Defect formation energy and gap between filled and empty levels of point defects in crystals that contain aluminium

The table below lists the defect formation energy and gap between filled and empty levels of 6 point defects in crystals that contain aluminium, all of which I calculated with PBE+D3(BJ) in ABINIT.

| crystal | crystal structure | defect | defect formation energy (eV) | gap between filled and empty levels (eV) |
|---|---|---|---|---|
| AlBPN | P-6m2 | B vacancy, cell of 35 atoms | 3.35 | 0.00 |
| Al4TeSe2S | P3m1 | Te vacancy, cell of 31 atoms | 1.80 | 0.68 |
| Al4Se3S | P3m1 | Se vacancy (site 3 of 3), cell of 31 atoms | 3.27 | 0.72 |
| AlH3 | Pnnm | H vacancy (site 2 of 4), cell of 47 atoms | 1.38 | 0.81 |
| Al4SeS3 | P3m1 | Se vacancy, cell of 31 atoms | 2.90 | 0.90 |
| Al2SeS | P-6m2 | S interstitial, +1.5% biaxial strain in the (0001) plane, cell of 33 atoms | -1.08 | 1.16 |

I find the largest gap between filled and empty levels for the S interstitial in Al2SeS and the smallest for the B vacancy in AlBPN, at 1.16 eV and 0.00 eV respectively. A larger gap between filled and empty levels mostly goes with a lower defect formation energy in this table. The Se vacancy in Al4Se3S has a larger gap between filled and empty levels than the Te vacancy in Al4TeSe2S (0.72 eV against 0.68 eV), yet its defect formation energy is higher: 3.27 eV against 1.80 eV. The defect energies are for neutral defects, with atoms exchanged with the pure elements.